# Point defects in crystals that contain germanium: maximum shift of a host atom and outward shift of the neighbours

The table lists maximum shift of a host atom and outward shift of the neighbours for 9 point defects in crystals that contain germanium, calculated with GFN1-xTB in tblite.

| crystal | crystal structure | defect | max. shift of a host atom (Å) | mean outward shift of neighbours (Å) |
|---|---|---|---|---|
| Si3Ge2Sn | P3m1 | Si vacancy (next to 3 Si and 1 Sn), cell of 23 atoms | 2.0 | -0.5 |
| SiGe2 | F222 | Ge vacancy (next to 4 Si), −1% biaxial strain in the (110) plane, cell of 29 atoms | 0.5 | -0.4 |
| Si3Ge3SnC | P3m1 | Ge vacancy (site 2 of 3), cell of 31 atoms | 0.3 | -0.2 |
| SiGe11 | Cm | Ge vacancy (site 3 of 11), cell of 23 atoms | 0.2 | 0.0 |
| Ge3Sn | P3m1 | Ge-on-Sn antisite (site 2 of 2), cell of 32 atoms | 0.2 | -0.1 |
| Si4Ge3Sn | P3m1 | Ge-on-Si antisite (next to 1 Ge and 3 Sn), cell of 32 atoms | 0.2 | 0.1 |
| Si5Ge3 | R3m | Si-on-Ge antisite (site 3 of 3), cell of 32 atoms | 0.1 | 0.0 |
| Si3Ge5 | Cm | Ge-on-Si antisite (site 1 of 6), cell of 32 atoms | 0.0 | 0.0 |
| SiGe | Cm | Ge-on-Si antisite (next to 3 Ge and 1 Si), −2% biaxial strain in the (11-20) plane, cell of 32 atoms | 0.0 | 0.0 |

As a tendency, maximum shift of a host atom is smaller in crystals whose outward shift of the neighbours is larger. One exception: the Ge-on-Si antisite in Si4Ge3Sn, with outward shift of the neighbours 0.1 Å, has a maximum shift of a host atom of 0.2 Å, while the Ge-on-Si antisite in Si3Ge5, with outward shift of the neighbours 0.0 Å, has 0.0 Å. So the Ge-on-Si antisite in Si4Ge3Sn has the larger outward shift of the neighbours but its maximum shift of a host atom is larger.